**Computed change in volume per atom and distance to the site's neighbours for rubidium-doped crystals**

Calculated values of change in volume per atom and distance to the site's neighbours for 10 rubidium-doped crystals are collected in the table. The calculations used PET-MAD-S 1.6 in UPET.

| crystal | crystal structure | defect | change in volume (%) | mean distance to neighbours (Å) |
|---|---|---|---|---|
| Cs2LiIrC6N6 | Fm-3m | Rb-doped, cell of 32 atoms | −0.44 | 3.8345 |
| Ba2SrSi6 | P-1 | Rb-doped, cell of 36 atoms | 0.38 | 3.7204 |
| BaAl4 | I4/mmm | Rb-doped, cell of 25 atoms | 0.34 | 3.5759 |
| KAu5 | P6/mmm | Rb-doped, cell of 36 atoms | 0.50 | 3.5730 |
| BaSi2 | P4_332 | Rb-doped, cell of 24 atoms | 0.34 | 3.4348 |
| Ba3SrS4 | Pm-3m | Rb-doped, cell of 32 atoms | 1.45 | 3.3783 |
| BaPtSi3 | I4mm | Rb-doped, cell of 25 atoms | −0.24 | 3.3727 |
| Ba2ZrTiO6 | Fm-3m | Rb-doped, cell of 40 atoms | −0.07 | 2.9443 |
| BaTiO3 | R3m | Rb-doped, −1.6% biaxial strain in the (0001) plane, cell of 35 atoms | 0.11 | 2.8754 |
| KBe2BO3F2 | R32 | Rb-doped, cell of 36 atoms | 2.48 | 2.8279 |

Comparing the change in volume per atom with the distance to the site's neighbours row by row gives no clear pattern. On average, the distance to the site's neighbours is 2.8825 Å for the 3 crystals that contain oxygen and 3.5557 Å for the others.